**Crystals of space group R-3m: Fermi velocity and density of states near the Fermi level from calculation**

We calculated the Fermi velocity and density of states near the Fermi level of 6 crystals of space group R-3m using PBE+D3(BJ) as implemented in CP2K. The table below collects the values. The calculations started from structures that had already been relaxed with PBEsol. No calculation was needed for the mean atomic mass, which followed from each formula.

\begin{tabular}{lrrr}
\hline
crystal & mean Fermi velocity (×10⁵ m/s) & DOS within 0.2 eV of the Fermi level (states/eV per atom) & mean atomic mass (u) \\
\hline
La2HC & 4.361 & 0.420 & 72.7 \\
La2CCl & 5.437 & 0.355 & 81.3 \\
La2CF & 6.066 & 0.334 & 77.2 \\
Ga2TeSe & 9.639 & 0.397 & 86.5 \\
AlAg & 10.177 & 0.317 & 67.4 \\
GaSb & 13.057 & 0.502 & 95.7 \\
\hline
\end{tabular}

The density of states near the Fermi level and the mean atomic mass tended to go up together in this table. One exception was La2HC compared with La2CCl. Its density of states near the Fermi level was higher, at 0.420 states/eV per atom versus 0.355 states/eV per atom, but its mean atomic mass, at 72.7 u, was lower than the 81.3 u of La2CCl. Among these crystals, GaSb had the highest density of states near the Fermi level, at 0.502 states/eV per atom, and AlAg the lowest, at 0.317 states/eV per atom.